# Calculated substitution energy, distance to the site's neighbours and change in volume per atom across silicon-doped crystals

We calculated the substitution energy, distance to the site's neighbours and change in volume per atom of 12 silicon-doped crystals. The method was PBEsol, and the program was the unnamed code. The results fill the table below.

```json
[
  {"crystal": "In4PN3", "crystal structure": "P-43m", "defect": "Si-doped, cell of 32 atoms", "substitution energy (eV)": 2.349, "mean distance to neighbours (Å)": 2.453, "change in volume (%)": 0.680},
  {"crystal": "Al3Ni", "crystal structure": "Cmmm", "defect": "Si-doped, cell of 32 atoms", "substitution energy (eV)": 0.018, "mean distance to neighbours (Å)": 2.679, "change in volume (%)": -0.628},
  {"crystal": "Sc4Ge3", "crystal structure": "I-43d", "defect": "Si-doped, cell of 28 atoms", "substitution energy (eV)": 0.288, "mean distance to neighbours (Å)": 2.819, "change in volume (%)": -0.226},
  {"crystal": "Sc5InN6", "crystal structure": "C2/m", "defect": "Si-doped, cell of 24 atoms", "substitution energy (eV)": 6.391, "mean distance to neighbours (Å)": 2.458, "change in volume (%)": 6.020},
  {"crystal": "Sn4As3", "crystal structure": "R-3m", "defect": "Si-doped, cell of 28 atoms", "substitution energy (eV)": 0.696, "mean distance to neighbours (Å)": 2.785, "change in volume (%)": -0.886},
  {"crystal": "AlAs", "crystal structure": "rock salt", "defect": "Si-doped, cell of 32 atoms", "substitution energy (eV)": 0.761, "mean distance to neighbours (Å)": 2.582, "change in volume (%)": -0.109},
  {"crystal": "Ti2AlN", "crystal structure": "P6_3/mmc", "defect": "Si-doped, cell of 32 atoms", "substitution energy (eV)": -0.323, "mean distance to neighbours (Å)": 2.857, "change in volume (%)": -0.965},
  {"crystal": "TiAl3", "crystal structure": "Cu3Au type", "defect": "Si-doped, cell of 64 atoms", "substitution energy (eV)": 0.224, "mean distance to neighbours (Å)": 2.767, "change in volume (%)": -0.292},
  {"crystal": "YN", "crystal structure": "rock salt", "defect": "Si-doped, cell of 54 atoms", "substitution energy (eV)": 5.817, "mean distance to neighbours (Å)": 2.626, "change in volume (%)": 2.036},
  {"crystal": "Cu3PSe4", "crystal structure": "I-42m", "defect": "Si-doped, cell of 32 atoms", "substitution energy (eV)": -1.218, "mean distance to neighbours (Å)": 2.308, "change in volume (%)": -0.004},
  {"crystal": "AlIn3N4", "crystal structure": "Cm", "defect": "Si-doped, cell of 32 atoms", "substitution energy (eV)": 3.867, "mean distance to neighbours (Å)": 2.414, "change in volume (%)": 4.112},
  {"crystal": "Nb5C2N3", "crystal structure": "P-6m2", "defect": "Si-doped, cell of 40 atoms", "substitution energy (eV)": 3.049, "mean distance to neighbours (Å)": 2.383, "change in volume (%)": 2.484}
]
```

Si-doped Ti2AlN has the largest distance to the site's neighbours in the table, at 2.857 Å. Si-doped Cu3PSe4 has the smallest, at 2.308 Å. There is a clear trend. A larger change in volume per atom tends to come with a smaller distance to the site's neighbours. A few crystals may break it. The tendency does not hold for Si-doped Sc5InN6 and Si-doped Cu3PSe4. With 6.020 % against -0.004 %, Si-doped Sc5InN6 has the larger change in volume per atom, but with 2.458 Å against 2.308 Å, its distance to the site's neighbours is larger. Split the table in two. The 3 crystals that contain indium average 2.442 Å in distance to the site's neighbours, the rest 2.645 Å.